## Point defects in crystals that contain hydrogen: maximum atomic spin moment and maximum gap near the Fermi level

For 13 point defects in crystals that contain hydrogen, the table gives the maximum atomic spin moment and maximum gap near the Fermi level that r2SCAN calculations in VASP yield.

```
crystal    crystal structure                            defect  max. spin moment of an atom (μB)  max. gap near the Fermi level (eV)
Zn2PHO5                  P-1                          12.5% Sb                             0.368                               1.923
InHO2                 Pmn2_1  F interstitial, cell of 33 atoms                             0.299                               1.680
NaLiSiH6               F-43m       H vacancy, cell of 35 atoms                             0.109                               1.113
Na2PHO4                 P2_1        Cl-doped, cell of 32 atoms                             0.269                               1.710
Ba2H3NO6               P-62m        La-doped, cell of 24 atoms                             0.255                               3.249
SrCaOsH6               F-43m        Re-doped, cell of 36 atoms                             0.904                               2.062
Li4HN                 I4_1/a        Si-doped, cell of 60 atoms                             0.211                               0.955
NaH                rock salt        Sn-doped, cell of 32 atoms                             0.229                               1.976
ZnH8Br2N4               C2/m        Si-doped, cell of 30 atoms                             0.228                               2.211
YHSe                   P-6m2        Bi-doped, cell of 24 atoms                             0.304                               1.725
KVH3        cubic perovskite        Cr-doped, cell of 40 atoms                             3.788                               0.830
NaH2N                   Fddd  N interstitial, cell of 33 atoms                             0.350                               1.940
Rb3KH2F2              I4/mmm       H vacancy, cell of 31 atoms                             0.021                               2.246
```

Across the table, the maximum gap near the Fermi level and the maximum atomic spin moment vary without any evident connection. The smallest maximum atomic spin moment belongs to the H vacancy in Rb3KH2F2 (0.021 μB), the largest maximum atomic spin moment to Cr-doped KVH3 (3.788 μB).